This step of the workflow collects the maximum zone-centre phonon frequency without LO shift and lattice parameter a of 16 crystals with the rock-salt structure, each calculated with SevenNet-0 using SevenNet 0.13.0.

| crystal | max. phonon at Γ, no LO shift (cm⁻¹) | a (Å) |
|---|---|---|
| TiN | 491 | 4.253 |
| TaC | 353 | 4.485 |
| HfN | 346 | 4.537 |
| ZrN | 334 | 4.616 |
| HfC | 358 | 4.650 |
| LuN | 251 | 4.755 |
| CdO | 238 | 4.784 |
| LaO | 219 | 5.163 |
| ZrS | 187 | 5.249 |
| LaN | 86 | 5.306 |
| YS | 228 | 5.541 |
| YSe | 178 | 5.781 |
| LaAs | 117 | 6.180 |
| InBi | 57 | 6.326 |
| NaI | 96 | 6.513 |
| LaBi | 83 | 6.648 |

At 491 cm⁻¹, the maximum zone-centre phonon frequency without LO shift of TiN is the highest in this set, while InBi has the lowest maximum zone-centre phonon frequency without LO shift, 57 cm⁻¹. Across most of the table, the crystals with a larger lattice parameter a are the ones with a lower maximum zone-centre phonon frequency without LO shift. This does not hold for HfC and HfN. Although HfC has the larger lattice parameter a of the two (4.650 Å against 4.537 Å), its maximum zone-centre phonon frequency without LO shift is higher, at 358 cm⁻¹ against 346 cm⁻¹.